# Table of calculated mean nearest-neighbour distance and surface energy: films with (11-20) faces that contain nitrogen

The table lists the mean nearest-neighbour distance and surface energy of 18 films with (11-20) faces that contain nitrogen, calculated with PET-MAD-S 1.6 in UPET 0.3.1.

| crystal | crystal structure | film | mean nearest-neighbour distance (Å) | surface energy (J/m²) |
|---|---|---|---|---|
| Ga2PN(11-20) | R3m | 5.3 Å | 2.01 | 0.788 |
| In2AsN(11-20) | R3m | 3.9 Å | 2.20 | 0.375 |
| GaBSbN(11-20) | P3m1 | 6.9 Å | 1.78 | 0.182 |
| NbVN2(11-20) | P3m1 | 4.7 Å | 1.91 | 1.618 |
| NbN(11-20) | NiAs type | 10.4 Å | 2.15 | 2.629 |
| InBSbN(11-20) | R3m | 3.6 Å | 1.78 | 0.445 |
| Y2ScInN4(11-20) | R3m | 5.0 Å | 2.17 | 2.513 |
| ZnGeN2(11-20) | P3m1 | 6.4 Å | 1.83 | 1.306 |
| HfWN2(11-20) | P-6m2 | 8.8 Å | 2.12 | 2.682 |
| YSc2AlN4(11-20) | R3m | 4.7 Å | 2.00 | 2.497 |
| Ti2N(11-20) | R-3m | 4.5 Å | 1.97 | 2.985 |
| GaInN2(11-20) | R3m | 5.0 Å | 1.93 | 1.567 |
| ScInN2(11-20) | P3m1 | 7.1 Å | 2.06 | 1.597 |
| HfTaN2(11-20) | P-6m2 | 4.5 Å | 2.06 | 2.817 |
| Sr2N(11-20) | R-3m | 5.8 Å | 2.37 | 0.679 |
| NbW2CN2(11-20) | P-6m2 | 4.3 Å | 2.09 | 3.163 |
| GaInAsN(11-20) | R3m | 5.4 Å | 2.14 | 0.214 |
| Ti2CN(11-20) | R-3m | 7.5 Å | 2.05 | 3.585 |

In this table, the surface energy and the mean nearest-neighbour distance show no clear relation.